For 16 iodine-doped crystals, we calculated the change in volume per atom and distance to the site's neighbours with r2SCAN+rVV10 in the unnamed code, and the results are listed in the table.

| crystal | crystal structure | defect | change in volume (%) | mean distance to neighbours (Å) |
|---|---|---|---|---|
| Ge4TeSeS2 | Pm | I-doped, cell of 32 atoms | −0.7 | 2.996 |
| W4Te7Se | Cm | I-doped, cell of 24 atoms | 0.6 | 2.758 |
| K2BrClO6 | R3m | I-doped, cell of 40 atoms | 1.7 | 1.814 |
| Zr3TiTe7Se | P3m1 | I-doped, cell of 36 atoms | 0.7 | 2.999 |
| W2TeSe3 | P3m1 | I-doped, cell of 24 atoms | −0.4 | 2.770 |
| GaInTe2 | I4/mcm | I-doped, cell of 32 atoms | 1.5 | 2.784 |
| Bi3Se4 | R-3m | I-doped, cell of 28 atoms | 2.0 | 3.273 |
| V2Se | P4/nmm | I-doped, cell of 24 atoms | 3.8 | 2.813 |
| RuS2 | Pa-3 | I-doped, cell of 48 atoms | 1.7 | 2.488 |
| Hf2PtS6 | P-3m1 | I-doped, cell of 36 atoms | 2.1 | 2.927 |
| GeSb2Te4 | R3m | I-doped, cell of 28 atoms | 1.2 | 3.194 |
| InGe2SbTe5 | P3m1 | I-doped, cell of 36 atoms | 1.0 | 3.284 |
| In2S3 | R-3c | I-doped, cell of 30 atoms | 4.2 | 3.105 |
| InS | Pnnm | I-doped, cell of 32 atoms | 0.4 | 3.031 |
| HfS3 | P2_1/m | I-doped, cell of 32 atoms | 1.4 | 2.889 |
| GeAs2Te4 | R-3m | I-doped, cell of 28 atoms | 2.0 | 3.115 |

The change in volume per atom runs from −0.7 % for I-doped Ge4TeSeS2 up to 4.2 % for I-doped In2S3. If you look for a link between change in volume per atom and distance to the site's neighbours in these data, you will not find a clear one. Among the crystals that contain tellurium, of which there are 8, the change in volume per atom averages 0.7 %. The rest of the table averages 2.2 %.